# A table of maximum zone-centre phonon frequency without LO shift, minimum direct gap and minimum optical phonon frequency for crystals of space group P4/mmm

Using PBE as implemented in SIESTA, we computed the maximum zone-centre phonon frequency without LO shift, minimum direct gap and minimum optical phonon frequency of 12 crystals of space group P4/mmm, and the table shows them side by side.

```
crystal,"max. phonon at Γ, no LO shift (cm⁻¹)",minimum direct gap (eV),min. optical phonon at Γ (cm⁻¹)
Li5GaTeN2,770,0.72,45.37
Sr2NbBiO6,748,0.93,-231.16
YAlN2,591,0.26,-298.07
ScInN2,490,0.51,148.97
SrLi4S2Br2,477,2.70,33.64
CaCdO2,386,1.03,132.31
Rb2PdCl4,312,1.59,68.47
Tl2PdCl4,310,1.42,36.48
K2CdHgCl6,269,1.64,-38.65
Mg2SeS,269,2.23,106.96
MgCdS2,269,1.33,79.00
CaMgCl4,257,3.37,-88.04
```

No other crystal in the table reaches the minimum direct gap of CaMgCl4, 3.37 eV, and none falls below that of YAlN2, 0.26 eV. Where the maximum zone-centre phonon frequency without LO shift is higher, the minimum direct gap is usually smaller.

The rule does not hold for every pair. SrLi4S2Br2 has a higher maximum zone-centre phonon frequency without LO shift than MgCdS2 (477 cm⁻¹ against 269 cm⁻¹), yet a larger minimum direct gap (2.70 eV against 1.33 eV). Averaged over the 3 crystals that contain nitrogen, the minimum direct gap comes to 0.50 eV. For the others it is 1.80 eV. Where the table lists a frequency below zero, the frequency is in fact imaginary. The structure in this form is therefore not stable.